# Calculated work function and density of states near the Fermi level for films with (11-20) faces

For each of 11 films with (11-20) faces, the table gives the work function and density of states near the Fermi level as calculated with PBEsol in GPAW 26.7.0. The crystal structures had been relaxed beforehand with PBE.

```
crystal         crystal structure                    film  work function (eV)  DOS within 0.2 eV of the Fermi level (states/eV per atom)
TiCu(11-20)                     –  8 Å, Ti at the surface               3.252                                                       1.21
FeCo(11-20)               WC type                   8.7 Å               4.208                                                       0.96
YGa2(11-20)                P6/mmm                   8.5 Å               4.345                                                       0.79
TiBeB(11-20)                P-6m2                   6.6 Å               4.242                                                       0.77
MoN(11-20)                WC type                   4.3 Å               4.202                                                       0.75
SiGe2C(11-20)                P3m1                   5.4 Å               4.928                                                       0.62
CuAuSn2(11-20)              P-3m1                   6.5 Å               4.427                                                       0.59
CdHg(11-20)                  R-3m                   3.5 Å               3.896                                                       0.45
Al(11-20)                     hcp                  15.8 Å               4.173                                                       0.44
Cu(11-20)                     hcp                   7.7 Å               4.214                                                       0.35
Be(11-20)                     hcp                  10.2 Å               3.042                                                       0.08
```

In this table the work function and the density of states near the Fermi level show no clear relation. A similar work function does not mean a similar density of states near the Fermi level. For FeCo(11-20) and Al(11-20) the work function is 4.208 eV and 4.173 eV, but the density of states near the Fermi level is 0.96 states/eV per atom and 0.44 states/eV per atom.